Listed below are 10 crystals of three elements with their minimum direct gaps. These are calculated values, obtained with LDA in VASP. The crystal structures had been relaxed beforehand with r2SCAN+D3(BJ). The column for mean atomic mass requires no calculation, since it follows from the formula.

```
crystal,mean atomic mass (u),minimum direct gap (eV)
Zr2Hf3S10 (C2/m),69.23,0.9
In4Se3S (C2/m),91.03,0.3
Mo2Se3S (Pmn2_1),76.81,1.2
MoTe4Br (P-1),114.38,0.8
GeBiTe3 (P-31m),132.88,0.2
Bi3SbTe6 (R3m),151.43,0.3
FeC5O5 (C2/c),17.81,3.6
Te6H2C7 (P-1),56.78,0.4
BiSbTe3 (R3m),142.71,0.2
Bi4Sb2Te9 (C2/m),148.52,0.3
```

Crystals with a larger minimum direct gap tend, on the whole, to have a lower mean atomic mass. An exception can be seen in Bi3SbTe6, whose minimum direct gap (0.3 eV) is larger than that of GeBiTe3 (0.2 eV), while its mean atomic mass (151.43 u) is higher than that of GeBiTe3 (132.88 u). Comparing Mo2Se3S with Te6H2C7 gives a further counterexample: the minimum direct gap is 1.2 eV for Mo2Se3S and 0.4 eV for Te6H2C7, whereas the mean atomic mass is 76.81 u for Mo2Se3S and 56.78 u for Te6H2C7, so the mean atomic mass of Mo2Se3S is higher despite its larger minimum direct gap. Of the crystals in the table, 6 contain tellurium. Their mean minimum direct gap is 0.4 eV, while that of the others is 1.5 eV.